Using VASP 6.6.1 with rev-vdW-DF2, the minimum direct gap and formation energy were calculated for 9 crystals that contain oxygen, and the table below presents them side by side.

| crystal | structure | minimum direct gap (eV) | formation energy (eV/atom) |
|---|---|---|---|
| Mg2CdGeO4 | Cm | 1.1 | -1.7833 |
| ZnPb3O4 | Cm | 0.8 | -1.1435 |
| LiAlO2 | P4mm | 1.8 | -2.3794 |
| Sb2O3 | Pccn | 1.9 | -1.4808 |
| WSiGe2O8 | P3 | 3.1 | -1.9659 |
| Sn2O3 | Cmcm | 1.8 | -1.5711 |
| MgGa2SiO6 | P-6m2 | 0.7 | -2.1822 |
| WBr2O2 | Pmma | 0.7 | -1.6264 |
| SnPHO3 | Cc | 3.6 | -1.6304 |

The two ends of the table in formation energy are ZnPb3O4, with -1.1435 eV/atom, and LiAlO2, with -2.3794 eV/atom, the former having the highest formation energy and the latter the lowest formation energy. In this table, the minimum direct gap and the formation energy show no clear relation to each other. It should be kept in mind that such calculations say nothing about whether every one of these crystals can be made. Some of them are known only on paper.